### Point defects in crystals that contain oxygen: distance to the site's neighbours, maximum atomic spin moment, gap between filled and empty levels and change in volume per atom

Below are the distance to the site's neighbours, maximum atomic spin moment, gap between filled and empty levels and change in volume per atom of 10 point defects in crystals that contain oxygen, all computed with PBE using VASP.

```
crystal  crystal structure                                              defect  mean distance to neighbours (Å)  max. spin moment of an atom (μB)  gap between filled and empty levels (eV)  change in volume (%)
ZnSnO3                 R32                                            12.5% Ag                             2.22                             0.402                                      0.00                  1.59
AlGaO3                C2/m                                              25% Zn                             1.94                             0.179                                      0.00                  2.77
AlGa3O6                 R3                          Cd-doped, cell of 40 atoms                             2.22                             0.091                                      0.00                  3.60
WMoO6                 P4mm                           N-doped, cell of 32 atoms                             1.80                             0.390                                      0.00                  0.15
LiIO3                 P6_3                          Ti-doped, cell of 30 atoms                             1.80                             0.238                                      0.10                 -6.34
ZrTiO4                P2_1                           V-doped, cell of 24 atoms                             2.06                             0.947                                      0.29                 -0.60
Si3SnO8               P2/m                                             6.25% N                             1.96                             0.523                                      0.30                  0.91
LaYO3                 P3m1  16.7% Ti, −1.2% biaxial strain in the (0001) plane                             1.93                             0.342                                      0.31                 -0.02
YTaO4                 C2/c                                            12.5% Ti                             2.28                             0.870                                      0.33                 -1.72
HfO2              P4_2/nmc                          Cu-doped, cell of 24 atoms                             1.96                             0.950                                      0.38                 -1.94
```

A larger change in volume per atom tends to go with a smaller gap between filled and empty levels. One exception is LaYO3 with 16.7% Ti compared with Ti-doped LiIO3: a larger change in volume per atom (-0.02 % against -6.34 %), but a larger gap between filled and empty levels (0.31 eV against 0.10 eV).